Using GPAW with MS2, we calculated the minimum direct gap, effective hole mass and effective electron mass for 12 crystals of three elements. The table shows what came out. We took the crystal structures as relaxed beforehand with PBE. Note for the mean atomic mass: it comes from the formula alone, not from the calculations.

| crystal | structure | minimum direct gap (eV) | hole mass (mₑ) | mean atomic mass (u) | electron mass (mₑ) |
|---|---|---|---|---|---|
| Ga8As7P | Pm | 0.76 | 0.11 | 70 | 0.05 |
| GaAlAs2 | P3m1 | 1.23 | 0.19 | 62 | 0.09 |
| Zn2SeS | P3m1 | 1.73 | 0.36 | 60 | 0.15 |
| In2Ge2O7 | Fd-3m | 1.36 | 1.77 | 44 | 0.17 |
| InCu7O4 | C2/m | 0.64 | 1.44 | 52 | 0.19 |
| YAlN2 | R3m | 2.54 | 2.47 | 36 | 0.24 |
| Al4As3P | Amm2 | 1.80 | 0.30 | 45 | 0.31 |
| Al8As7P | Pm | 1.82 | 0.29 | 48 | 0.32 |
| Al3As2P | P3m1 | 2.59 | 0.35 | 44 | 0.33 |
| Na3ICl2 | P-3m1 | 3.59 | 0.83 | 44 | 0.40 |
| TiSiO4 | Cmmm | 1.48 | 1.83 | 23 | 0.86 |
| TiGeO3 | Amm2 | 2.60 | 0.75 | 34 | 1.59 |

YAlN2 has the largest effective hole mass here, 2.47 mₑ, while Ga8As7P has the smallest effective hole mass, 0.11 mₑ. As a rule of thumb for this table, the effective hole mass is smaller in crystals whose mean atomic mass is higher. The tendency does not hold everywhere. Compare InCu7O4 and Al3As2P: the mean atomic mass is 52 u for InCu7O4 and 44 u for Al3As2P, while the effective hole mass is 1.44 mₑ for InCu7O4 and 0.35 mₑ for Al3As2P, so the effective hole mass of InCu7O4 is larger.